Table of mean nearest-neighbour distance, elastic constant C33, lattice parameter c and Young's modulus: crystals with the rutile structure

The table lists the mean nearest-neighbour distance, elastic constant C33, lattice parameter c and Young's modulus of 9 crystals with the rutile structure, calculated with PET-OMAD-S in UPET.

| crystal | mean nearest-neighbour distance (Å) | C33 (GPa) | c (Å) | Young's modulus (GPa) |
|---|---|---|---|---|
| K2O | 2.6362 | 62.0 | 4.18 | 33 |
| WO2 | 1.9666 | 500.3 | 2.67 | 348 |
| IrO2 | 1.9526 | 624.1 | 3.15 | 269 |
| OsO2 | 1.9442 | 618.5 | 3.18 | 228 |
| TiO2 | 1.9418 | 472.8 | 2.94 | 229 |
| RuO2 | 1.9396 | 575.2 | 3.10 | 247 |
| MgH2 | 1.9254 | 124.4 | 3.01 | 77 |
| GeO2 | 1.8835 | 528.9 | 2.88 | 323 |
| SiO2 | 1.7665 | 687.0 | 2.68 | 492 |

Crystals with a higher Young's modulus mostly have a higher elastic constant C33 as well. Compare WO2 with OsO2: the Young's modulus is 348 GPa against 228 GPa, while the elastic constant C33 is 500.3 GPa against 618.5 GPa, so WO2 has the lower elastic constant C33 despite the higher Young's modulus. The elastic constant C33 ranges from 62.0 GPa for K2O to 687.0 GPa for SiO2.